Computed shear modulus, volume per atom, formation energy and longitudinal speed of sound for crystals of three elements

What follows is a set of 16 crystals of three elements, with the shear modulus, volume per atom, formation energy and longitudinal speed of sound of each worked out by calculation with BEEF-vdW in VASP.

| crystal | structure | shear modulus (GPa) | volume per atom (Å³) | formation energy (eV/atom) | longitudinal speed of sound (km/s) |
|---|---|---|---|---|---|
| Pb2SeS3 | Fmm2 | 19.2 | 25.76 | -0.378 | 3.39 |
| TlCuS2 | P-4m2 | 19.2 | 23.68 | -0.244 | 3.62 |
| NaBeBi | P6_3/mmc | 19.5 | 25.53 | 0.051 | 3.25 |
| CuInS2 | P-4m2 | 24.3 | 22.31 | -0.537 | 4.53 |
| Pt4Se3S | Pm-3m | 30.8 | 18.40 | 0.024 | 3.68 |
| Mg3ZnSi2 | Pn-3m | 37.8 | 20.45 | -0.063 | 6.37 |
| Zn3GaN4 | P-43m | 41.7 | 12.33 | 0.378 | 5.86 |
| HfSiS4 | I4_1/amd | 43.5 | 21.12 | -1.035 | 5.71 |
| Y3InO | Pm-3m | 46.2 | 22.11 | -1.441 | 4.88 |
| TaCuRu2 | Heusler | 75.5 | 14.63 | -0.105 | 5.05 |
| RuGeO4 | Cmmm | 102.7 | 10.46 | -1.233 | 7.40 |
| RuSiO4 | Cmmm | 127.3 | 9.42 | -1.721 | 8.59 |
| Hf3CuN4 | Pm-3m | 138.7 | 11.36 | -1.217 | 6.01 |
| Hf3CdN4 | Pm-3m | 138.8 | 12.15 | -1.105 | 5.90 |
| W2SiGe3 | Amm2 | 147.6 | 14.99 | 0.043 | 5.77 |
| Zr2AlB6 | R-3m | 185.5 | 9.81 | -0.636 | 9.52 |

With a volume per atom of 12.33 Å³, Zn3GaN4 nearly matches Hf3CdN4 at 12.15 Å³, yet the two part company on shear modulus, with 41.7 GPa and 138.8 GPa. A larger volume per atom tends to go with a lower shear modulus in this table.

One pair that breaks the pattern is W2SiGe3 and RuGeO4. Although W2SiGe3 has a larger volume per atom (14.99 Å³, compared with 10.46 Å³ for RuGeO4), its shear modulus is higher (147.6 GPa, compared with 102.7 GPa). Averaged over the 5 crystals that contain sulfur, the shear modulus is 27.4 GPa. For the others, it is 96.5 GPa.